Calculated values of volume per atom, band gap, density and formation energy are tabulated for 9 crystals that contain chlorine. The method is r2SCAN+rVV10 and the program VASP.

| crystal | volume per atom (Å³) | band gap (eV) | density (g/cm³) | formation energy (eV/atom) |
|---|---|---|---|---|
| LiCl (rock salt) | 16.34 | 7.354 | 2.15 | -2.12 |
| CdCl2 (R-3m) | 24.64 | 4.055 | 4.12 | -1.40 |
| TlCl (Cmcm) | 29.40 | 2.583 | 6.77 | -1.19 |
| SnCl2 (CdI2 type) | 29.46 | 2.220 | 3.56 | -1.10 |
| InCl (Cmcm) | 28.14 | 1.122 | 4.43 | -0.99 |
| PtIClO8 (R3) | 14.18 | 0.406 | 5.17 | 0.05 |
| BaPbNCl (Pmm2) | 26.68 | 0.000 | 6.13 | -0.79 |
| SCl6 (Im-3m) | 25.32 | 0.000 | 2.29 | -0.07 |
| HgCl (CsCl type) | 22.91 | 0.000 | 8.55 | -0.26 |

On the whole, the formation energy is lower where the band gap is larger. Compare PtIClO8 with BaPbNCl: the band gap is 0.406 eV and 0.000 eV respectively, so PtIClO8 has the larger band gap, yet its formation energy is higher (0.05 eV/atom against -0.79 eV/atom).